Table of volume per atom and maximum atomic spin moment for crystals that contain fluorine

Below are 6 crystals that contain fluorine with their volume per atom and maximum atomic spin moment, each calculated with WC using GPAW.

| crystal | structure | volume per atom (Å³) | max. spin moment of an atom (μB) |
|---|---|---|---|
| LiFeF4 | Cmmm | 11.1 | 4.128 |
| FeF2 | P4_2/mnm | 11.9 | 3.486 |
| FeF2 | rutile | 11.9 | 3.485 |
| ZrNiF6 | Fm-3m | 15.8 | 1.737 |
| TiNiF6 | Fm-3m | 14.2 | 1.730 |
| NiF2 | rutile | 10.9 | 1.622 |

Across these entries, volume per atom and maximum atomic spin moment vary without a clear connection. Mean volume per atom: 11.6 Å³ for the 3 crystals that contain iron, 13.6 Å³ for the rest.